The table below gives the calculated maximum atomic spin moments of 11 crystals that contain platinum, obtained with PBEsol in SIESTA 5.4.2. All structures were relaxed with PBE before these calculations. The mean atomic mass column is derived from the formula and is not a result of the runs.

| crystal | structure | max. spin moment of an atom (μB) | mean atomic mass (u) |
|---|---|---|---|
| MnCoPd3Pt3 | P-4m2 | 3.96 | 127.3 |
| Ni3Pt | Cu3Au type | 0.69 | 92.8 |
| Fe2Ni3Pt2 | I4/mmm | 2.81 | 96.8 |
| NiPt | P2 | 0.83 | 126.9 |
| Ni2PdPt | R-3m | 0.80 | 104.7 |
| Fe3Pd2Pt | P4/mmm | 3.05 | 95.9 |
| CoNi9Pt2 | P4/mmm | 1.85 | 81.4 |
| Fe2Cu3Pt2 | I4/mmm | 2.87 | 98.9 |
| CoPt | R-3m | 1.83 | 127.0 |
| Fe7Co5Pt2 | Cmmm | 2.94 | 76.8 |
| Mn2Ni9Pt | P4/mmm | 3.22 | 69.4 |

MnCoPd3Pt3 has the largest maximum atomic spin moment in the table (3.96 μB), and Ni3Pt the smallest maximum atomic spin moment (0.69 μB). The values give no clear sign that mean atomic mass and maximum atomic spin moment are connected in this set. Although their mean atomic masses are close, at 127.3 u for MnCoPd3Pt3 and 127.0 u for CoPt, the maximum atomic spin moments differ clearly: 3.96 μB against 1.83 μB.